Computed shear modulus, Poisson's ratio and transverse speed of sound for crystals of space group C2/m

We collect here the shear modulus, Poisson's ratio and transverse speed of sound of 19 crystals of space group C2/m. MACE-MPA-0 calculations in MACE provide every value.

\begin{tabular}{lrrr}
\hline
crystal & shear modulus (GPa) & Poisson's ratio & transverse speed of sound (km/s) \\
\hline
NiAg2Hg & 20.9 & 0.3850 & 1.35 \\
Co3Pt2Si10 & 46.6 & 0.3743 & 2.66 \\
Hf2Ta3O10 & 81.7 & 0.3707 & 2.72 \\
Co2NiPtSi8 & 47.3 & 0.3684 & 2.82 \\
Co3Pd2Si10 & 50.1 & 0.3681 & 3.10 \\
V2Cd2O7 & 26.7 & 0.3515 & 2.46 \\
Co3Ni2Si10 & 67.9 & 0.3407 & 3.74 \\
In2SiGeO7 & 50.6 & 0.3245 & 3.13 \\
NbW6 & 138.2 & 0.3239 & 2.82 \\
Ta2S5 & 14.2 & 0.3063 & 1.87 \\
LuYSi2O7 & 63.5 & 0.3054 & 3.57 \\
FeCo2Ni2 & 88.0 & 0.2970 & 3.18 \\
Al2Ga2SnO8 & 71.8 & 0.2970 & 3.84 \\
WMo2N3 & 218.2 & 0.2836 & 4.33 \\
Ti3GeO8 & 106.6 & 0.2719 & 4.83 \\
Hf4Al6CuAu & 83.9 & 0.2568 & 3.02 \\
Mg6ZnCdSe8 & 36.2 & 0.2568 & 2.77 \\
Ti5NbN6 & 149.8 & 0.2550 & 5.04 \\
MgAs2O6 & 37.1 & 0.2097 & 3.10 \\
\hline
\end{tabular}

NiAg2Hg has the lowest transverse speed of sound of the set and Ti5NbN6 the highest, with 1.35 km/s and 5.04 km/s. As a rule, the crystals with the higher transverse speed of sound also show the higher shear modulus. Compare LuYSi2O7 with NbW6: the transverse speed of sound of LuYSi2O7, 3.57 km/s, exceeds that of NbW6, 2.82 km/s, yet the shear modulus of LuYSi2O7, 63.5 GPa, is lower than the 138.2 GPa of NbW6.